# Sheets that contain bismuth: ionisation energy, minimum direct gap and electron affinity

Here are 8 sheets that contain bismuth, with their ionisation energy, minimum direct gap and electron affinity as calculated with LDA using GPAW 26.7.0. The atoms sit where a prior relaxation with r2SCAN+D3(BJ) placed them.

```
crystal,form,ionisation energy (eV),minimum direct gap (eV),electron affinity (eV)
BiI3,single layer,6.71,2.566,4.253
BiBr3,2 layers,6.98,2.719,4.266
BiSb5Te9,2 layers,4.89,0.506,4.424
BiSbTe2Se,2 layers,5.07,0.564,4.583
Bi2S2O,2 layers,5.25,0.639,4.642
Bi2TeSe2,"parallel, Se over Te",5.81,0.671,5.138
BiSbSe3,2 layers,5.68,0.403,5.340
Bi2S3,3 layers,6.29,0.633,5.656
```

BiBr3 tops the list for ionisation energy with 6.98 eV, while BiSb5Te9 comes last with 4.89 eV. Where the ionisation energy is higher, the minimum direct gap is mostly larger too. The tendency has exceptions, among them BiSbSe3 and BiSbTe2Se. Although the ionisation energy of BiSbSe3 is higher, at 5.68 eV against 5.07 eV, its minimum direct gap is smaller: 0.403 eV against 0.564 eV. Among the 3 crystals that contain antimony, the mean ionisation energy is 5.21 eV. For all the others it is 6.21 eV.